The band gap and lattice parameter a of 6 crystals of space group P-43m that contain oxygen in this table come from r2SCAN calculations in VASP 6.6.1. The atomic mass column is taken from the chemical formula alone.

| crystal | band gap (eV) | a (Å) | mean atomic mass (u) |
|---|---|---|---|
| Hf3TiO8 | 3.8 | 5.029 | 59 |
| ZnCd3O4 | 0.2 | 4.954 | 58 |
| Hf3SiO8 | 4.8 | 4.979 | 58 |
| LaZn3O4 | 0.0 | 4.862 | 50 |
| Zr3HfO8 | 4.6 | 5.108 | 48 |
| Zr3TiO8 | 3.9 | 5.081 | 37 |

Crystals with a larger band gap mostly have a larger lattice parameter a as well. An exception: Hf3SiO8 has a larger band gap than Zr3TiO8 (4.8 eV against 3.9 eV), while its lattice parameter a is smaller (4.979 Å against 5.081 Å). Of all crystals here, Zr3HfO8 has the largest lattice parameter a and LaZn3O4 the smallest.